### Table of elastic constant C44 and longitudinal speed of sound for crystals of the CsCl type

The table lists the elastic constant C44 and longitudinal speed of sound of 7 crystals of the CsCl type. All values come from calculations with PET-OMAD-S in UPET.

```json
[
  {"crystal": "RbCl", "C44 (GPa)": 8.4, "longitudinal speed of sound (km/s)": 3.19},
  {"crystal": "CsAu", "C44 (GPa)": 10.2, "longitudinal speed of sound (km/s)": 1.86},
  {"crystal": "CaTl", "C44 (GPa)": 29.2, "longitudinal speed of sound (km/s)": 2.77},
  {"crystal": "YZn", "C44 (GPa)": 43.2, "longitudinal speed of sound (km/s)": 4.12},
  {"crystal": "TiRe", "C44 (GPa)": 68.1, "longitudinal speed of sound (km/s)": 4.89},
  {"crystal": "GaIr", "C44 (GPa)": 89.1, "longitudinal speed of sound (km/s)": 4.47},
  {"crystal": "RuSi", "C44 (GPa)": 92.3, "longitudinal speed of sound (km/s)": 6.78}
]
```

As a rule, the elastic constant C44 is higher where the longitudinal speed of sound is higher, with some exceptions. Against the trend, the elastic constant C44 of RbCl is lower than that of CsAu, 8.4 GPa against 10.2 GPa, although its longitudinal speed of sound is higher, 3.19 km/s against 1.86 km/s.